Calculated with PBE in VASP, the defect formation energy and density of states near the Fermi level of 13 point defects in crystals that contain niobium are collected in the table below.

| crystal | crystal structure | defect | defect formation energy (eV) | DOS within 0.4 eV of the Fermi level (states/eV per atom) |
|---|---|---|---|---|
| Ta3Nb2C5 | R-3m | Ta vacancy (site 2 of 2), cell of 39 atoms | 4.480 | 0.32 |
| HfNbCN | R3m | Hf vacancy, cell of 27 atoms | 3.941 | 0.27 |
| NbMoN2 | P3m1 | O interstitial, cell of 33 atoms | 3.851 | 0.34 |
| ZrNbN2 | P-6m2 | B interstitial, cell of 37 atoms | 3.515 | 0.33 |
| NbMo | Cmmm | Nb vacancy, cell of 31 atoms | 3.370 | 0.78 |
| Ta7Nb | Im-3m | Nb vacancy, cell of 31 atoms | 2.985 | 1.24 |
| NbWB4 | P-6m2 | B vacancy (site 2 of 6), cell of 47 atoms | 2.856 | 0.27 |
| TiNbAl6 | Cmmm | Al vacancy (site 2 of 3), cell of 47 atoms | 2.636 | 0.42 |
| Ti3NbSi4 | Pmmm | Ti vacancy (site 3 of 3), cell of 31 atoms | 1.912 | 0.63 |
| BaSrNb2O6 | P4/mmm | H interstitial, cell of 31 atoms | 1.424 | 0.25 |
| Ba2NbFeO6 | Amm2 | Nb interstitial, cell of 31 atoms | 0.161 | 0.27 |
| Nb4PC2S | P-6m2 | S-on-P antisite, +2.4% biaxial strain in the (0001) plane, cell of 32 atoms | −0.117 | 0.40 |
| TaNbC | P3m1 | B interstitial, cell of 28 atoms | −0.320 | 0.36 |

Density of states near the Fermi level ranges from 0.25 states/eV per atom for the H interstitial in BaSrNb2O6 up to 1.24 states/eV per atom for the Nb vacancy in Ta7Nb. Defect formation energy and density of states near the Fermi level do not appear to be related in any clear way here.

Energies are for neutral defects, with the pure elements as the source and sink of atoms.